### Values of density and volume per atom for crystals of space group Pm

This table gives calculated density and volume per atom for 8 crystals of space group Pm. The calculations used PBEsol and were run in Quantum ESPRESSO. As a quantity determined by the formula, the mean atomic mass is not among the calculated results.

| crystal | density (g/cm³) | mean atomic mass (u) | volume per atom (Å³) |
|---|---|---|---|
| ZrSi4GeN8 | 3.9 | 27.7 | 11.826 |
| TiNiIr2Si4 | 9.1 | 75.4 | 13.715 |
| Ga4Sb2AsP | 5.3 | 78.5 | 24.716 |
| Ga2In2Sb3As | 5.6 | 101.2 | 29.916 |
| ZnSnTeSe | 5.8 | 97.7 | 27.998 |
| NiPd2PtGe4 | 10.3 | 94.6 | 15.252 |
| NiPd2IrSi4 | 8.7 | 72.0 | 13.786 |
| In4As3P | 5.4 | 89.4 | 27.465 |

In most cases, a crystal with a larger volume per atom than another also has the higher mean atomic mass of the two. The tendency does not hold for Ga4Sb2AsP and NiPd2PtGe4: Ga4Sb2AsP has the larger volume per atom of the two, 24.716 Å³ against 15.252 Å³, but its mean atomic mass, 78.5 u, is lower than that of NiPd2PtGe4, 94.6 u.